Calculated density of states near the Fermi level and change in volume per atom of point defects in crystals that contain germanium

Calculated density of states near the Fermi level and change in volume per atom for 16 point defects in crystals that contain germanium. Method: PBEsol. Code: unnamed code.

| crystal | crystal structure | defect | DOS within 0.4 eV of the Fermi level (states/eV per atom) | change in volume (%) |
|---|---|---|---|---|
| MnCo2Ge | Heusler | Re-doped, cell of 32 atoms | 0.5 | 1.579 |
| Ti6Ni16Ge7 | Fm-3m | Mn-doped, cell of 29 atoms | 0.7 | -0.348 |
| NiPtSiGe | Pmn2_1 | Ag-doped, cell of 32 atoms | 0.3 | 0.623 |
| Ni4Si3Ge | Pm | Mn-doped, cell of 32 atoms | 0.3 | 0.257 |
| YPt2Ge2 | Cmme | As-doped, cell of 30 atoms | 0.5 | 0.351 |
| Ti4Co7Ge6 | Im-3m | Al-doped, cell of 34 atoms | 0.7 | 0.037 |
| FeGe2 | I4/mcm | Sb-doped, cell of 24 atoms | 0.6 | 2.167 |
| BeCu2GeSe4 | I-42m | P-doped, cell of 32 atoms | 0.3 | -1.086 |
| Ge3C | R3m | 8.33% P | 0.2 | -1.296 |
| ThRu2Ge2 | I4/mmm | As-doped, cell of 25 atoms | 0.5 | -0.051 |
| Ta2W2Si7Ge | Cm | 14.3% As | 0.3 | 1.517 |
| NiPd2RuGe2 | P-4m2 | Cd-doped, cell of 24 atoms | 0.6 | 2.074 |
| Si6GeC5 | Pmm2 | 8.33% Ga | 0.0 | 1.460 |
| BaMgAgGe2 | I-4m2 | Sn-doped, cell of 25 atoms | 0.3 | 1.817 |
| PdGe | Pnma | 6.25% Si | 0.3 | -0.473 |
| Pt4Si3Ge | Pm | Ga-doped, cell of 32 atoms | 0.2 | 0.273 |

Sorting by density of states near the Fermi level says little about change in volume per atom here. The change in volume per atom of Sb-doped FeGe2 is the largest here, 2.167 %. That of Ge3C with 8.33% P is the smallest, -1.296 %.